Crystals that contain aluminium compared by band gaps

For 12 crystals that contain aluminium, the band gaps given here were calculated with PBEsol+D3(BJ), using PySCF 2.15.1. Relaxation of the crystal structures had been carried out beforehand with PBE. Unlike the other columns, the mean atomic mass is obtained from the formula alone and not from the calculations.

| crystal | band gap (eV) | mean atomic mass (u) |
|---|---|---|
| AlIn3Sb2As2 (R3m) | 0.00 | 95.6 |
| Al4In2Sb4AsP (P3m1) | 0.00 | 77.5 |
| Al4B2Sb4AsP (P3m1) | 0.00 | 60.2 |
| AlIn3As2P2 (R3m) | 0.22 | 72.9 |
| AlGaSbP (R3m) | 0.22 | 62.4 |
| Al4SbAs2P (P-42m) | 0.49 | 51.3 |
| Al4Sb2AsP (P-42m) | 0.53 | 57.2 |
| Al4Sb3P (P-43m) | 0.69 | 63.0 |
| AlSb (zinc blende) | 1.13 | 74.4 |
| Al4As3P (P-43m) | 1.25 | 45.5 |
| GaAlP2 (R3m) | 1.49 | 39.7 |
| GaAlP2 (P-4m2) | 1.52 | 39.7 |

Crystals with a higher mean atomic mass tend, on the whole, to have a smaller band gap. The tendency does not hold for AlSb and Al4B2Sb4AsP. With a mean atomic mass of 74.4 u, AlSb exceeds Al4B2Sb4AsP (60.2 u) in this respect, but its band gap of 1.13 eV is larger than that of Al4B2Sb4AsP, which is 0.00 eV. Of the crystals listed, 3 contain indium. Their band gap averages 0.07 eV, while the remaining crystals average 0.81 eV.